### A table of effective electron mass and band gap for crystals that contain hafnium

The table below lists the effective electron mass and band gap of 11 crystals that contain hafnium. All values were calculated with PBE using VASP 6.6.1.

```
crystal               electron mass (mₑ)  band gap (eV)
Ba2Hf4SnPbO12 (Pmm2)                1.02           3.30
HfTiSi2C4 (P3m1)                    0.59           1.02
HfTi3C4 (P-43m)                     0.54           0.34
Hf2SiSnO8 (Cmm2)                    0.44           2.73
Sr2HfSnO6 (P4/mbm)                  0.36           2.67
Li8HfO6 (R-3)                       1.57           5.42
Sr2ZrHfO6 (I4/m)                    0.67           3.82
HfGe2SnO8 (P-4m2)                   0.19           0.81
Hf2Ge3SnN8 (Pm)                     0.26           1.09
Y4Zr3HfO14 (R-3m)                   0.71           2.97
BaSrZrHfO6 (C2/c)                   0.59           3.58
```

Among the crystals in the table, Li8HfO6 has the largest effective electron mass (1.57 mₑ), and HfGe2SnO8 has the smallest effective electron mass (0.19 mₑ). There is a tendency in the table for the band gap to be larger where the effective electron mass is larger. HfTi3C4 and Hf2Ge3SnN8 are one example that goes against this tendency. HfTi3C4 has the larger effective electron mass (0.54 mₑ against 0.26 mₑ), but its band gap is smaller: 0.34 eV against 1.09 eV.

It is worth remembering that PBE usually gives band gaps smaller than those found by measurement.